Maximum shift of a host atom and defect formation energy of point defects in crystals that contain lead

The following table gives the maximum shift of a host atom and defect formation energy for 7 point defects in crystals that contain lead. The values are results of PBE+D3(BJ) calculations run in Quantum ESPRESSO.

```json
[
  {"crystal": "Pb2I3Br", "crystal structure": "P3m1", "defect": "Br-on-Pb antisite (next to 3 Br and 3 I), cell of 24 atoms", "max. shift of a host atom (Å)": 1.77, "defect formation energy (eV)": 2.653},
  {"crystal": "PbF4", "crystal structure": "I4/mmm", "defect": "Pb vacancy, cell of 24 atoms", "max. shift of a host atom (Å)": 1.67, "defect formation energy (eV)": 11.776},
  {"crystal": "SnPbI2Br2", "crystal structure": "R3m", "defect": "I vacancy (next to 3 Sn), cell of 23 atoms", "max. shift of a host atom (Å)": 0.37, "defect formation energy (eV)": 2.734},
  {"crystal": "CdPbI4", "crystal structure": "P3m1", "defect": "I vacancy (site 1 of 4), cell of 23 atoms", "max. shift of a host atom (Å)": 0.29, "defect formation energy (eV)": 2.616},
  {"crystal": "PbI2", "crystal structure": "P6_3mc", "defect": "I vacancy (site 1 of 4), cell of 35 atoms", "max. shift of a host atom (Å)": 0.27, "defect formation energy (eV)": 1.336},
  {"crystal": "Pb2I3Cl", "crystal structure": "P3m1", "defect": "H interstitial, cell of 37 atoms", "max. shift of a host atom (Å)": 0.26, "defect formation energy (eV)": 2.106},
  {"crystal": "PbBi4Te7", "crystal structure": "P-3m1", "defect": "Te vacancy (site 3 of 4), cell of 35 atoms", "max. shift of a host atom (Å)": 0.22, "defect formation energy (eV)": 1.856}
]
```

The data suggest that defect formation energy and maximum shift of a host atom are linked, in the sense that a larger maximum shift of a host atom is mostly found together with a higher defect formation energy. Against this tendency, the Pb vacancy in PbF4 has a higher defect formation energy than the Br-on-Pb antisite in Pb2I3Br (11.776 eV and 2.653 eV) but a smaller maximum shift of a host atom (1.67 Å and 1.77 Å). A similar defect formation energy does not imply a similar maximum shift of a host atom. For the Br-on-Pb antisite in Pb2I3Br and the I vacancy in CdPbI4, the defect formation energy is 2.653 eV and 2.616 eV, respectively, while the maximum shift of a host atom is 1.77 Å and 0.29 Å. Only neutral defects are treated, and the pure elements serve as the reservoir for exchanged atoms.